The table below lists the calculated maximum shift of a host atom, defect formation energy and outward shift of the neighbours of 10 osmium vacancies. All values were obtained with PBEsol in VASP 6.6.1.

| crystal | crystal structure | defect | max. shift of a host atom (Å) | defect formation energy (eV) | mean outward shift of neighbours (Å) |
|---|---|---|---|---|---|
| OsO2 | rutile | Os vacancy, cell of 23 atoms | 0.287 | -1.54 | 0.22 |
| K2OsBr6 | Fm-3m | Os vacancy, cell of 35 atoms | 0.427 | 3.07 | 0.21 |
| CsOs2O6 | Fd-3m | Os vacancy, cell of 35 atoms | 0.260 | 4.20 | 0.12 |
| OsSe2 | Pa-3 | Os vacancy, cell of 23 atoms | 0.036 | 1.77 | 0.02 |
| TiOsP | P-62m | Os vacancy, cell of 26 atoms | 0.189 | 0.80 | -0.03 |
| OsMo3 | Pm-3n | Os vacancy, cell of 31 atoms | 0.044 | 3.31 | -0.04 |
| LaOs4As12 | Im-3 | Os vacancy, cell of 33 atoms | 0.052 | 2.55 | -0.05 |
| TiOs | CsCl type | Os vacancy, cell of 31 atoms | 0.066 | 2.71 | -0.07 |
| OsB2 | Pmmn | Os vacancy, cell of 23 atoms | 0.135 | 3.33 | -0.08 |
| OsSi | P2_13 | Os vacancy, cell of 31 atoms | 0.198 | -0.12 | -0.18 |

Among these crystals, the Os vacancy in CsOs2O6 has the highest defect formation energy at 4.20 eV, while the Os vacancy in OsO2 has the lowest at -1.54 eV. Across these crystals, knowing the maximum shift of a host atom says little about the defect formation energy.